I ran revTPSS calculations in VASP for 11 crystals of space group P4/mmm that contain oxygen, and the table gives their minimum direct gaps. Before these calculations, I relaxed the crystal structures with PBEsol. I did not calculate the mean atomic mass. It comes directly from the chemical formula.

```
crystal    mean atomic mass (u)  minimum direct gap (eV)
Ca2ZrHfO6                 44.59                     3.90
BaZr2SnO6                 53.45                     3.15
CaSn2PbO6                 58.07                     2.95
SrZrAl2O6                 32.88                     2.40
BaCaSn2O6                 51.08                     2.34
Sr2HfTiO6                 49.76                     2.25
YBi2ClO4                  75.79                     1.63
Sr2HfPbO6                 65.69                     1.50
ScNbPb2O6                 64.83                     1.35
Mg2ZrHfO6                 41.43                     1.14
Ba2ScNbO6                 50.85                     0.63
```

Of the crystals in the table, Ca2ZrHfO6 has the largest minimum direct gap, at 3.90 eV, and Ba2ScNbO6 has the smallest minimum direct gap, at 0.63 eV. The minimum direct gap does not follow the mean atomic mass in any clear way here. Averaged over the 3 crystals that contain calcium, the minimum direct gap is 3.06 eV. For the rest it is 1.76 eV. I note that some of these crystals exist only on paper, and the calculations do not tell whether they can be made.